This entry gives volume per atom, maximum atomic spin moment and density for 14 crystals that contain oxygen. The values come from PBE calculations in Quantum ESPRESSO. The mean atomic mass is given for reference. It follows directly from the formula.

| crystal | structure | mean atomic mass (u) | volume per atom (Å³) | max. spin moment of an atom (μB) | density (g/cm³) |
|---|---|---|---|---|---|
| MnBiO3 | P4mm | 62.4 | 12.589 | 3.20 | 8.2 |
| CoO | rock salt | 37.5 | 9.587 | 2.55 | 6.5 |
| InFeO3 | P6_3/mmc | 43.7 | 12.120 | 3.54 | 6.0 |
| Fe2CoO4 | spinel | 33.5 | 9.546 | 1.80 | 5.8 |
| MnCoO3 | R-3 | 32.4 | 9.598 | 2.44 | 5.6 |
| MnO | P4_2/mmc | 35.5 | 11.586 | 2.99 | 5.1 |
| TiCrO3 | R3c | 29.6 | 10.098 | 2.02 | 4.9 |
| Ti3AlO6 | R3 | 26.7 | 10.207 | 0.77 | 4.3 |
| Li4VSbO6 | C2 | 24.7 | 9.669 | 1.41 | 4.2 |
| TiAlO3 | R3c | 24.6 | 9.716 | 0.70 | 4.2 |
| CaMn4O8 | R-3m | 29.8 | 12.135 | 2.16 | 4.1 |
| VCrO4 | Imma | 27.8 | 11.329 | 2.33 | 4.1 |
| MgCoO2 | P3m1 | 28.8 | 12.015 | 2.38 | 4.0 |
| Ti3VO8 | P-4m2 | 26.9 | 11.440 | 0.80 | 3.9 |

For maximum atomic spin moment, the top value is 3.54 μB, for InFeO3. The bottom value is 0.70 μB, for TiAlO3. There is a tendency here. Crystals with a larger maximum atomic spin moment usually have a higher mean atomic mass. Compare MgCoO2 with Fe2CoO4. MgCoO2 has the larger maximum atomic spin moment (2.38 μB against 1.80 μB), but its mean atomic mass is lower (28.8 u against 33.5 u). A further case runs against the trend. VCrO4 has a larger maximum atomic spin moment than TiCrO3 (2.33 μB and 2.02 μB). Even so, the mean atomic mass of VCrO4 is lower than that of TiCrO3 (27.8 u and 29.6 u). The 4 crystals that contain titanium have a mean maximum atomic spin moment of 1.07 μB. The others have a mean maximum atomic spin moment of 2.48 μB.